I ran r2SCAN+rVV10 calculations in VASP for 13 crystals of space group Pnma and collected their effective hole mass and mean nearest-neighbour distance in the table below.

| crystal | hole mass (mₑ) | mean nearest-neighbour distance (Å) |
|---|---|---|
| MoO3 | 1.6 | 1.76 |
| AlGaO3 | 1.8 | 1.83 |
| YGaO3 | 1.2 | 2.03 |
| MoS3 | 1.1 | 2.18 |
| HgSe | 0.6 | 2.51 |
| BiIO | 0.8 | 2.52 |
| GeSe | 1.1 | 2.56 |
| SnS | 0.4 | 2.63 |
| Sc2Se3 | 0.5 | 2.75 |
| BiSBr | 1.1 | 2.75 |
| SnSe | 0.3 | 2.76 |
| BiSI | 1.0 | 2.81 |
| BiSeI | 0.7 | 2.90 |

Of all entries, BiSeI comes out with the largest mean nearest-neighbour distance (2.90 Å). The smallest mean nearest-neighbour distance is that of MoO3, at 1.76 Å. As a rule in this table, a larger mean nearest-neighbour distance goes together with a smaller effective hole mass. One pair that does not fit is BiSBr (mean nearest-neighbour distance 2.75 Å, effective hole mass 1.1 mₑ) and HgSe (mean nearest-neighbour distance 2.51 Å, effective hole mass 0.6 mₑ). The mean nearest-neighbour distance of BiSBr is larger, and still its effective hole mass is larger. BiSI and SnS also go against the trend: BiSI has the larger mean nearest-neighbour distance (2.81 Å against 2.63 Å), yet its effective hole mass is larger, 1.0 mₑ against 0.4 mₑ for SnS. For BiSBr I get a mean nearest-neighbour distance of 2.75 Å and for SnSe one of 2.76 Å, so nearly the same. Their effective hole masses, 1.1 mₑ and 0.3 mₑ, are clearly apart.